Table of crystals of space group P3m1 that contain arsenic with their band gap and lattice parameter a

Below you'll find band gap and lattice parameter a for 10 crystals of space group P3m1 that contain arsenic. These are calculated values (LDA, run in the unnamed plane-wave code).

| crystal | band gap (eV) | a (Å) |
|---|---|---|
| Al3As2P | 1.2 | 3.934 |
| Al3AsP2 | 1.2 | 3.887 |
| Ga3AsP2 | 1.2 | 3.861 |
| Al2InAs3 | 0.8 | 4.072 |
| AlGa2As3 | 0.8 | 3.956 |
| GaAlAs2 | 0.7 | 3.960 |
| Al6Sb3As2P | 0.4 | 4.125 |
| In3AsP2 | 0.2 | 4.166 |
| In2AsP | 0.0 | 4.190 |
| GaInAs2 | 0.0 | 4.098 |

The 4 crystals that contain indium have a mean band gap of 0.2 eV. The rest come to 0.9 eV. There is a general tendency for the band gap to be smaller where the lattice parameter a is larger, with some exceptions. A case that breaks the pattern is In3AsP2. Its lattice parameter a is larger than that of GaInAs2 (4.166 Å vs. 4.098 Å), and still its band gap is larger, 0.2 eV against 0.0 eV for GaInAs2.